Calculated lattice parameter b, formation energy and volume per atom of crystals of space group P2/m that contain sulfur

The table below lists the lattice parameter b, formation energy and volume per atom of 10 crystals of space group P2/m that contain sulfur, calculated with PBEsol in GPAW. The mean atomic mass listed in the table is not a result of the calculations but follows directly from the chemical formula.

```
crystal    mean atomic mass (u)  b (Å)  formation energy (eV/atom)  volume per atom (Å³)
Sn4Te2SeS                   105   4.29                       -0.35                27.719
Pb8Se5S3                    134   4.26                       -0.53                27.294
Pb3SeS2                     127   4.22                       -0.54                26.501
Sn3SeS2                      83   4.11                       -0.45                24.463
Sn6SeS5                      79   4.09                       -0.46                24.014
Ge8Se5S3                     67   3.87                       -0.26                20.531
Ge3SeS2                      60   3.82                       -0.27                19.792
ScInSeS2                     61   3.66                       -1.01                22.477
LiGaSeS                      47   3.63                       -0.85                17.629
CaTi2S4                      38   3.50                       -1.67                19.195
```

As a rule, the crystals whose lattice parameter b is larger are also those whose volume per atom is larger. The tendency is not without exceptions. The tendency does not hold for Ge8Se5S3 and ScInSeS2: with 3.87 Å the lattice parameter b of Ge8Se5S3 is larger than the 3.66 Å of ScInSeS2, while the volume per atom of Ge8Se5S3, 20.531 Å³, is smaller than that of ScInSeS2, 22.477 Å³. Although the lattice parameter b is almost identical for ScInSeS2 (3.66 Å) and LiGaSeS (3.63 Å), the volume per atom is 22.477 Å³ for the former and 17.629 Å³ for the latter.